For 14 point defects in crystals that contain nitrogen we calculated the change in volume per atom, substitution energy and distance to the site's neighbours with PET-MAD-S 1.6 in UPET, and the results are in the table below.

| crystal | crystal structure | defect | change in volume (%) | substitution energy (eV) | mean distance to neighbours (Å) |
|---|---|---|---|---|---|
| InN | wurtzite | Sb-doped, cell of 36 atoms | 5.1 | 2.8 | 2.608 |
| Zr3TiN4 | P4/mmm | Hf-doped, +0.75% biaxial strain in the (001) plane, cell of 32 atoms | -0.1 | 0.0 | 2.260 |
| Hf2TaNbN4 | P3m1 | Sb-doped, cell of 32 atoms | 2.4 | 6.0 | 2.364 |
| PtN2 | Pa-3 | Cd-doped, cell of 48 atoms | 1.4 | 1.8 | 2.213 |
| YSc5N6 | P-3m1 | Zr-doped, cell of 36 atoms | 0.6 | -0.1 | 2.241 |
| Ga3AsPN | P3m1 | S-doped, cell of 24 atoms | 0.9 | -0.4 | 2.406 |
| TaNb2N3 | P-6m2 | V-doped, +1.5% biaxial strain in the (0001) plane, cell of 24 atoms | -0.7 | 0.3 | 2.216 |
| Ti2N | I4_1/amd | F-doped, cell of 30 atoms | 0.4 | 1.2 | 2.173 |
| TiN | rock salt | C-doped, cell of 32 atoms | 0.5 | 1.6 | 2.095 |
| ZrN | rock salt | F-doped, cell of 32 atoms | 1.0 | 0.0 | 2.475 |
| Ti6CN5 | C2/m | F-doped, cell of 24 atoms | 1.4 | -0.3 | 2.301 |
| ZrHfTiN3 | P3m1 | Pb-doped, cell of 24 atoms | 3.7 | 6.9 | 2.426 |
| WN | WC type | La-doped, cell of 36 atoms | 5.5 | -0.6 | 2.439 |
| In2SbN | P-4m2 | S-doped, cell of 32 atoms | 3.6 | -2.1 | 2.741 |

La-doped WN comes out with the largest change in volume per atom, at 5.5 %, while V-doped TaNb2N3 has the smallest change in volume per atom, at -0.7 %. There is a rough trend that the distance to the site's neighbours is larger where the change in volume per atom is larger. Sb-doped Hf2TaNbN4 and F-doped ZrN do not follow this. The change in volume per atom of Sb-doped Hf2TaNbN4 is larger (2.4 % versus 1.0 %), but its distance to the site's neighbours of 2.364 Å is smaller than the 2.475 Å of F-doped ZrN.